# Crystals of three elements compared by minimum optical phonon frequency and volume per atom

We use VASP 6.6.1 to calculate, with r2SCAN, the minimum optical phonon frequency and volume per atom of 11 crystals of three elements. The table collects the results.

| crystal | structure | min. optical phonon at Γ (cm⁻¹) | volume per atom (Å³) |
|---|---|---|---|
| TiPtGe | half-Heusler | 196 | 17.5 |
| Sc3InO | Pm-3m | 153 | 17.5 |
| InAlN2 | R3m | 147 | 12.9 |
| Mg2SeS | I-42d | 97 | 24.3 |
| Lu3InC | Pm-3m | 93 | 21.7 |
| Rb2SiF6 | Fm-3m | 85 | 16.4 |
| RbCdP | P4/nmm | 71 | 27.7 |
| Ga3SbAs2 | Imm2 | 65 | 24.7 |
| Ga4As3P | Cm | 62 | 22.1 |
| Ga2SbAs | Pmn2_1 | 50 | 25.7 |
| CsAuSe | Cmcm | 13 | 36.9 |

Crystals with a higher minimum optical phonon frequency mostly have a smaller volume per atom. The tendency fails for TiPtGe against InAlN2: the minimum optical phonon frequency of TiPtGe is higher (196 cm⁻¹ versus 147 cm⁻¹), and still its volume per atom is larger (17.5 Å³ versus 12.9 Å³).

Compare also Mg2SeS and Rb2SiF6: the minimum optical phonon frequency is 97 cm⁻¹ for Mg2SeS and 85 cm⁻¹ for Rb2SiF6, so Mg2SeS has the higher minimum optical phonon frequency. The volume per atom, however, is larger for Mg2SeS (24.3 Å³) than for Rb2SiF6 (16.4 Å³). We find the largest volume per atom for CsAuSe, at 36.9 Å³, and the smallest volume per atom for InAlN2, at 12.9 Å³.